Calculation results for films with (10-10) faces, mean nearest-neighbour distance and surface energy

This table holds calculated mean nearest-neighbour distance and surface energy for 9 films with (10-10) faces. The method was SevenNet-0, run in SevenNet.

| crystal | crystal structure | film | mean nearest-neighbour distance (Å) | surface energy (J/m²) |
|---|---|---|---|---|
| TiMoC2(10-10) | R-3m | 5.3 Å | 2.001 | 3.1 |
| TiPdGe(10-10) | P-62m | 9.5 Å | 2.566 | 1.4 |
| ThAlRh(10-10) | P-62m | 12.3 Å | 2.726 | 1.1 |
| CoSe(10-10) | NiAs type | 6.2 Å | 2.379 | 0.3 |
| PtPb(10-10) | NiAs type | 11.2 Å | 2.820 | 0.5 |
| CoIr(10-10) | NiAs type | 4.6 Å | 2.443 | 1.6 |
| FePd(10-10) | R-3m | 5.4 Å | 2.512 | 1.9 |
| BaMg2(10-10) | P6_3/mmc | 11.4 Å | 3.339 | 0.2 |
| AlCo(10-10) | R-3m | 3.9 Å | 2.354 | 1.9 |

BaMg2(10-10) has the largest mean nearest-neighbour distance in the table, at 3.339 Å. TiMoC2(10-10) has the smallest, at 2.001 Å. In most pairs of crystals, the one with the higher surface energy has the smaller mean nearest-neighbour distance. TiPdGe(10-10) and CoSe(10-10) break the tendency. With 1.4 J/m², the surface energy of TiPdGe(10-10) is higher than the 0.3 J/m² of CoSe(10-10). Its mean nearest-neighbour distance, 2.566 Å, is larger than the 2.379 Å of CoSe(10-10).